## Minimum direct gap and electron affinity in films with (001) faces that contain fluorine

This table covers 14 films with (001) faces that contain fluorine. Its columns give the minimum direct gap and electron affinity. The numbers come from PBEsol calculations run in VASP.

| crystal | crystal structure | film | minimum direct gap (eV) | electron affinity (eV) |
|---|---|---|---|---|
| SnF2(001) | P4_12_12 | 10.3 Å | 2.83 | 2.625 |
| Cs3HF2(001) | Immm | 12.8 Å | 3.18 | 0.651 |
| K2MgH2F2(001) | I4/mmm | 19.9 Å | 3.74 | 0.692 |
| Mg2Zn3F10(001) | – | 8 Å, Mg at the surface | 4.31 | 2.956 |
| RbSO2F(001) | P2_1/m | 6.8 Å | 4.42 | 1.917 |
| Li2TiF6(001) | P4_2/mnm | 17.8 Å | 4.64 | 3.683 |
| KNa2F3(001) | – | 8 Å, Na at the surface | 4.83 | 1.864 |
| RbF(001) | rock salt | 8.4 Å | 5.02 | 0.786 |
| NaAsF6(001) | Fm-3m | 12.1 Å | 5.07 | 4.616 |
| KF(001) | rock salt | 5.3 Å | 5.21 | 0.787 |
| KSbF6(001) | Fm-3m | 9.0 Å | 5.41 | 4.319 |
| MgF2(001) | rutile | 13.8 Å | 6.08 | 1.715 |
| SrF2(001) | Pnma | 3.7 Å | 7.06 | 1.567 |
| LiF(001) | rock salt | 22.0 Å | 7.07 | 0.720 |

- Let us start with the electron affinity. NaAsF6(001) has the largest electron affinity in the table, at 4.616 eV. Cs3HF2(001) has the smallest, at 0.651 eV.
- The minimum direct gap and the electron affinity do not follow each other in any clear way. Knowing one does not tell you the other in this table.
- A similar minimum direct gap does not mean a similar electron affinity. RbF(001) has 5.02 eV and NaAsF6(001) has 5.07 eV. Yet their electron affinity values are 0.786 eV and 4.616 eV.